Maximum atomic spin moment and maximum gap near the Fermi level of point defects in crystals that contain silicon

18 point defects in crystals that contain silicon with their maximum atomic spin moment and maximum gap near the Fermi level, calculated with LDA in SIESTA. The structures used had been relaxed with r2SCAN.

| crystal | crystal structure | defect | max. spin moment of an atom (μB) | max. gap near the Fermi level (eV) |
|---|---|---|---|---|
| MgZnSiO4 | Imma | B-doped, cell of 56 atoms | 0.09 | 2.978 |
| Hf3Si3N8 | C2 | In-doped, cell of 28 atoms | 0.21 | 1.992 |
| SiO2 | I-42d | 12.5% Li | 0.59 | 5.165 |
| Zn4Si3GeN8 | P1 | Zn vacancy (site 1 of 4), cell of 31 atoms | 0.51 | 2.883 |
| MgSiO3 | R3c | Si vacancy, cell of 39 atoms | 0.46 | 5.421 |
| Si3Ge3N8 | C2 | In-doped, cell of 28 atoms | 0.39 | 2.333 |
| Si3GeO8 | C2 | Cu interstitial, cell of 25 atoms | 0.30 | 2.041 |
| Si3N4 | I-43d | N vacancy, cell of 27 atoms | 0.19 | 1.909 |
| NaLiSiH6 | F-43m | H vacancy, cell of 35 atoms | 0.30 | 0.874 |
| Y2Si2O7 | C2/m | 12.5% Ga | 0.50 | 4.482 |
| Li2SiO3 | Cmc2_1 | Al-doped, cell of 36 atoms | 0.36 | 5.061 |
| Cu2SiS3 | Cc | V-doped, cell of 36 atoms | 1.11 | 0.418 |
| Ge2SiN4 | I-42d | Ga-doped, cell of 28 atoms | 0.11 | 2.603 |
| SrSiO3 | C2/c | Ga-doped, cell of 30 atoms | 0.21 | 4.331 |
| SiGe5N8 | Pm | Ge vacancy (site 3 of 5), cell of 27 atoms | 0.82 | 1.793 |
| Al2SiO5 | Pnma | N-doped, cell of 32 atoms | 0.76 | 3.798 |
| ZrSiO4 | I4_1/a | Zr vacancy, cell of 23 atoms | 0.89 | 3.200 |
| SiN2 | Pa-3 | W-doped, cell of 48 atoms | 1.38 | 2.564 |

In this table, maximum gap near the Fermi level does not follow maximum atomic spin moment in any clear way. The largest maximum atomic spin moment belongs to W-doped SiN2 at 1.38 μB, the smallest maximum atomic spin moment to B-doped MgZnSiO4 at 0.09 μB.